We calculated the ionisation energy, band gap and mean nearest-neighbour distance of 8 films that contain sodium with PBEsol. The runs were done in GPAW. The table below collects the results.

```
crystal          crystal structure                    film  ionisation energy (eV)  band gap (eV)  mean nearest-neighbour distance (Å)
Na2BrCl(110)                P4/mmm                  14.4 Å                    6.54            4.6                                 2.84
NaC(110)                  I4_1/acd                   4.8 Å                    4.64            3.8                                 1.87
NaBr(110)                rock salt                  16.7 Å                    5.97            3.7                                 2.91
Na3PS4(001)                  I-43m                  17.3 Å                    5.71            2.3                                 2.35
K2Na4S3(111)                     –  11 Å, K at the surface                    2.38            1.5                                 2.85
NaLiGa2Te4(100)                I-4                   6.8 Å                    5.13            1.4                                 2.62
Na3P(0001)                P6_3/mmc                  13.2 Å                    2.66            0.5                                 2.88
CsNa2Bi(110)               Heusler                  11.5 Å                    2.49            0.2                                 3.32
```

- Crystals with a larger band gap tend to have a higher ionisation energy. The trend is not strict.
- An exception appears for NaC(110) and Na3PS4(001). Their band gaps are 3.8 eV and 2.3 eV, so the band gap of NaC(110) is larger. Their ionisation energies are 4.64 eV and 5.71 eV, so the ionisation energy of NaC(110) is lower.
- At 4.6 eV, Na2BrCl(110) shows the largest band gap of the set. CsNa2Bi(110) shows the smallest, with 0.2 eV.